This table collects calculated density and mean nearest-neighbour distance for 17 crystals that contain phosphorus. The calculations used PBEsol and were carried out in VASP.

```
crystal       structure  density (g/cm³)  mean nearest-neighbour distance (Å)
BaSn2AsP           P4mm              4.8                               2.7736
AlP             WC type              2.9                               2.5441
B2AsP               R3m              4.2                               1.9876
Li4PbP2            R-3m              3.8                               2.5242
In5SbP4             I-4              5.0                               2.5722
GaInP2             P3m1              4.5                               2.4054
Ca4SbPO            Amm2              3.4                               2.5823
TiPtSiP          P4/nmm              8.6                               2.5738
CrP2               C2/m              5.2                               2.2868
WPO5               Pnma              4.9                               1.6244
GaInSbP            Pmm2              5.2                               2.5184
TaWMoP3              R3             10.5                               2.4602
BaSrPt2AsP        P-3m1              8.5                               2.7199
AlGa4AsP4            Cm              4.1                               2.3634
AlIn3Sb2P2         Pmm2              5.0                               2.5818
Al3Ga2In3PN7         Cm              5.4                               1.9767
In8Sb3As2P3          Pm              5.4                               2.6125
```

Knowing the mean nearest-neighbour distance of a crystal here says little about its density. With mean nearest-neighbour distance values of 2.5738 Å and 2.6125 Å, TiPtSiP and In8Sb3As2P3 are close in mean nearest-neighbour distance. Their density values, 8.6 g/cm³ and 5.4 g/cm³, are not. Of the crystals in the table, TaWMoP3 has the highest density, at 10.5 g/cm³, and AlP has the lowest density, at 2.9 g/cm³.